### Crystals of space group Cmcm: calculated volume per atom and formation energy

The following table contains calculated volume per atom and formation energy for 9 crystals of space group Cmcm. All calculations used MACE-MPA-0 and were run in MACE.

```
crystal  volume per atom (Å³)  formation energy (eV/atom)
PbTe                    35.78                       −0.40
ZrCu                    17.78                       −0.14
La3TaO7                 15.23                       −3.56
LiNbO3                  14.59                       −2.53
HgIrO3                  13.93                       −0.64
FeNi2                   11.30                       −0.06
Li4SnO4                 11.02                       −1.97
TaNb2N3                 10.84                       −1.10
ZrCoH3                   7.85                       −0.47
```

The volume per atom ranges from 7.85 Å³ for ZrCoH3 to 35.78 Å³ for PbTe. We find no consistent trend linking the formation energy to the volume per atom among the entries listed.